Electron affinity, ionisation energy and band gap for a set of sheets that contain nitrogen

This table gives the electron affinity, ionisation energy and band gap of 8 sheets that contain nitrogen. The figures were calculated, using HSE06@PBE within GPAW. The geometries used here come from an earlier relaxation with PBE+D3(BJ).

| crystal | form | electron affinity (eV) | ionisation energy (eV) | band gap (eV) |
|---|---|---|---|---|
| NbAlBr2N2 | single layer | 3.757 | 6.182 | 2.4 |
| In2NCl | 2 layers | 4.489 | 6.295 | 1.8 |
| HfBrN | single layer | 3.446 | 6.810 | 3.4 |
| AlB3P2N2 | single layer | 3.260 | 5.941 | 2.7 |
| AgNO2 | 3 layers | 5.391 | 7.514 | 2.1 |
| ZrSnN2Cl2 | single layer | 5.237 | 7.860 | 2.6 |
| BiAsN2F2 | 2 layers | 3.420 | 6.688 | 3.3 |
| ZrBrN | 2 layers | 3.920 | 7.045 | 3.1 |

Of the crystals listed, ZrSnN2Cl2 has the highest ionisation energy (7.860 eV) and AlB3P2N2 the lowest (5.941 eV). As a general trend, a crystal with a larger electron affinity tends to have a higher ionisation energy too. Compare NbAlBr2N2 with BiAsN2F2. The electron affinity is 3.757 eV for NbAlBr2N2 and 3.420 eV for BiAsN2F2, so NbAlBr2N2 has the larger electron affinity, but its ionisation energy is lower: 6.182 eV against 6.688 eV.